# Computed values of bulk modulus, Poisson's ratio, Young's modulus and maximum zone-centre phonon frequency without LO shift for crystals that contain tungsten

Calculated values of bulk modulus, Poisson's ratio, Young's modulus and maximum zone-centre phonon frequency without LO shift are given below for 8 crystals that contain tungsten. All were obtained with PET-OMAD-S using UPET.

```
crystal   structure  bulk modulus (GPa)  Poisson's ratio  Young's modulus (GPa)  max. phonon at Γ, no LO shift (cm⁻¹)
VWN2          P-6m2                 337             0.26                  486.3                                 595.1
WMoC         Pmn2_1                 305             0.31                  354.5                                 684.3
VWSi2Ge2     P4/mmm                 180             0.20                  328.8                                 403.1
K3W4O12       Im-3m                 217             0.26                  319.4                                 804.3
TaNbWP3          Cm                 204             0.26                  288.3                                 409.4
HfWO4          Pmmm                 244             0.37                  190.7                                 792.3
Nb3W2          Fmmm                 194             0.37                  156.9                                 197.6
WSnO5        Pmc2_1                  31             0.14                   66.8                                1011.7
```

- The highest bulk modulus in the table is found for VWN2 (337 GPa), the lowest for WSnO5 (31 GPa).
- Crystals with a higher bulk modulus tend to have a higher Young's modulus as well.
- Against this trend, the Young's modulus of HfWO4 (190.7 GPa) is lower than that of VWSi2Ge2 (328.8 GPa), even though the bulk modulus of HfWO4 (244 GPa) is higher than that of VWSi2Ge2 (180 GPa).
- The 3 crystals that contain oxygen have a mean bulk modulus of 164 GPa, the others one of 244 GPa.